**Formation energy and effective electron mass calculated for crystals of four elements**

The table gives the formation energy and effective electron mass calculated for 8 crystals of four elements. The calculations were performed with VASP at the r2SCAN level. Unlike the other columns, the mean atomic mass is determined by the composition alone and was not calculated.

```
crystal     structure  formation energy (eV/atom)  electron mass (mₑ)  mean atomic mass (u)
Ba3Ti2SnO9       Cmm2                       -3.14                 1.2                 51.36
Ca2YRuO6         C2/m                       -2.74                 0.9                 36.61
HfCdMoO6         P312                       -2.50                 1.4                 53.65
La2HfN2O2       P-6m2                       -2.49                 1.0                 73.76
CaMg2S3O12     P6_3/m                       -2.26                 0.7                 20.94
KTl2AsO4        I-42m                       -1.36                 0.5                 73.35
Al2GaInN4        P3m1                       -0.96                 0.2                 36.82
ScAlIn2N4         R3m                       -0.80                 0.4                 44.70
```

A larger effective electron mass is generally accompanied by a lower formation energy, although the trend is not strict. An exception is found for HfCdMoO6 and Ba3Ti2SnO9. The effective electron mass of HfCdMoO6 is larger (1.4 mₑ against 1.2 mₑ), yet its formation energy is higher (-2.50 eV/atom against -3.14 eV/atom). The 3 crystals that contain nitrogen have a mean effective electron mass of 0.5 mₑ, compared with 0.9 mₑ for the others. Among the crystals considered, HfCdMoO6 has the largest effective electron mass, at 1.4 mₑ, while the smallest effective electron mass, 0.2 mₑ, is obtained for Al2GaInN4.